Table of mean nearest-neighbour distance and elastic constant C44, crystals that contain phosphorus

Below are 16 crystals that contain phosphorus. For each, mean nearest-neighbour distance and elastic constant C44 were calculated with PBEsol, using VASP.

| crystal | mean nearest-neighbour distance (Å) | C44 (GPa) |
|---|---|---|
| NaLiAsPN4 (I-4) | 1.82 | 99.79 |
| BP (zinc blende) | 1.96 | 188.34 |
| AlB4As2P3 (R3m) | 2.03 | 72.76 |
| B4Sb2AsP (P3m1) | 2.10 | 85.38 |
| Al3InP4 (I-42m) | 2.39 | 54.87 |
| CaNi2P2 (I4/mmm) | 2.40 | 95.52 |
| AlGa2SbP2 (P3m1) | 2.40 | 34.96 |
| GaInP2 (P-4m2) | 2.42 | 52.28 |
| Ga5As4P (R3m) | 2.42 | 39.88 |
| ZnCuP (half-Heusler) | 2.42 | 48.41 |
| Ga3SbAsP (P3m1) | 2.43 | 34.81 |
| In4AsP3 (P3m1) | 2.56 | 24.91 |
| Al2Ga2Sb3P (P-4m2) | 2.57 | 39.96 |
| KHfPBr2 (P-6m2) | 2.71 | 18.11 |
| Sr2Au2AsP (P-6m2) | 2.78 | 31.64 |
| CaPb2SbP (P3m1) | 2.89 | 12.58 |

Sorted by elastic constant C44, the crystals show a mostly falling mean nearest-neighbour distance. A crystal with a higher elastic constant C44 usually has a smaller mean nearest-neighbour distance. GaInP2 and AlGa2SbP2 break the trend. The elastic constant C44 is higher for GaInP2 (52.28 GPa) than for AlGa2SbP2 (34.96 GPa). The mean nearest-neighbour distance is larger for GaInP2 (2.42 Å) than for AlGa2SbP2 (2.40 Å).

BP has the highest elastic constant C44 in the table, 188.34 GPa. The lowest elastic constant C44 belongs to CaPb2SbP, with 12.58 GPa. The mean elastic constant C44 is 115.49 GPa for the 3 crystals that contain boron. It is 45.21 GPa for the rest.

Whether all these crystals can be made is not shown by this kind of calculation. Some are known only on paper.